The data set covers 6 films with (11-20) faces. Their surface energy and mean nearest-neighbour distance are computed values, from PET-MAD-S 1.6 calculations run in UPET.

| crystal | crystal structure | film | surface energy (J/m²) | mean nearest-neighbour distance (Å) |
|---|---|---|---|---|
| PtRh(11-20) | R-3m | 5.5 Å | 2.440 | 2.63 |
| TaCu(11-20) | R-3m | 6.9 Å | 2.002 | 2.60 |
| AlAg(11-20) | WC type | 8.9 Å | 1.035 | 2.72 |
| Al4GaSbAs4(11-20) | R3m | 6.2 Å | 0.766 | 2.46 |
| Si2GeC(11-20) | P3m1 | 6.9 Å | 0.503 | 1.98 |
| CuAgBr2(11-20) | R3m | 4.2 Å | 0.113 | 2.43 |

On the whole, mean nearest-neighbour distance and surface energy rise together: where the mean nearest-neighbour distance is larger, the surface energy tends to be higher as well. The trend does not hold for AlAg(11-20) and PtRh(11-20). Although AlAg(11-20) has the larger mean nearest-neighbour distance of the two (2.72 Å versus 2.63 Å), its surface energy of 1.035 J/m² is lower than that of PtRh(11-20) (2.440 J/m²). The highest surface energy in the table belongs to PtRh(11-20) (2.440 J/m²), and the lowest to CuAgBr2(11-20) (0.113 J/m²).